# Change in volume per atom and maximum atomic spin moment for a set of point defects in crystals that contain oxygen

Here are calculated values for 10 point defects in crystals that contain oxygen, covering change in volume per atom and maximum atomic spin moment, obtained with HSE06 using the unnamed code.

| crystal | crystal structure | defect | change in volume (%) | max. spin moment of an atom (μB) |
|---|---|---|---|---|
| Sr2SnO4 | Cmce | Bi-doped, cell of 28 atoms | 4.005 | 0.21 |
| SrSiO3 | C2/c | Sb-doped, cell of 30 atoms | 2.481 | 0.28 |
| SiO2 | C2/c | H-doped, cell of 24 atoms | 2.422 | 0.10 |
| ZrO2 | P2_1/c | Na-doped, cell of 24 atoms | 1.938 | 0.85 |
| LaVO4 | P2_1/c | Ti-doped, cell of 24 atoms | 1.591 | 0.72 |
| LiO | P6_3/mmc | Zn-doped, cell of 72 atoms | 1.353 | 0.07 |
| ScVO4 | I4_1/amd | Ti-doped, cell of 48 atoms | 0.865 | 0.23 |
| In2O3 | R-3c | 25% Li | 0.689 | 0.64 |
| Ta2O5 | Pmmn | 12.5% Rh | -0.675 | 0.81 |
| ZrSiO4 | I4_1/amd | B-doped, cell of 48 atoms | -1.196 | 0.20 |

Comparing the change in volume per atom with the maximum atomic spin moment row by row, no consistent pattern shows up. Looking at the change in volume per atom, the extremes are Bi-doped Sr2SnO4 at 4.005 % and B-doped ZrSiO4 at -1.196 %.